## Computed formation energy, Poisson's ratio and estimated Vickers hardness across crystals that contain arsenic

Calculated with SevenNet-l3i5 in SevenNet, the formation energy, Poisson's ratio and estimated Vickers hardness of 15 crystals that contain arsenic are collected in the table below.

```
crystal             formation energy (eV/atom)  Poisson's ratio  estimated Vickers hardness (GPa)
Ga5AsP4 (Imm2)                         -0.4041            0.274                                 6
Ga4SbAsP2 (I-4)                        -0.3154            0.274                                 5
B5SbAs4 (R3m)                           0.0776            0.276                                 9
AlGa6As5P2 (Cm)                        -0.3932            0.282                                 5
Ga4Sb2AsP (Pm)                         -0.2361            0.283                                 4
AlGa2As2P (Cm)                         -0.4347            0.289                                 5
Al7SbAs2P4 (Cm)                        -0.5114            0.291                                 5
Al5AsP4 (Imm2)                         -0.6174            0.295                                 6
Al2GaBAs4 (Cm)                         -0.2151            0.299                                 5
Al4As3P (Amm2)                         -0.5386            0.301                                 5
AlInAs2 (P-4m2)                        -0.3611            0.304                                 4
InAs (zinc blende)                     -0.2313            0.310                                 3
Al2SbAs (P3m1)                         -0.2951            0.313                                 4
Al5InSb2As4 (C222)                     -0.3290            0.316                                 4
AlIn5Sb2As4 (Pmm2)                     -0.2232            0.320                                 3
```

In most pairs, the crystal with the higher Poisson's ratio has the lower estimated Vickers hardness. Compare Al4As3P with Ga4Sb2AsP: the Poisson's ratio is 0.301 against 0.283, while the estimated Vickers hardness is 5 GPa against 4 GPa, so Al4As3P has the higher estimated Vickers hardness despite the higher Poisson's ratio. Split by whether they contain indium, the crystals differ in mean Poisson's ratio: 0.312 for those 4, 0.289 for the others.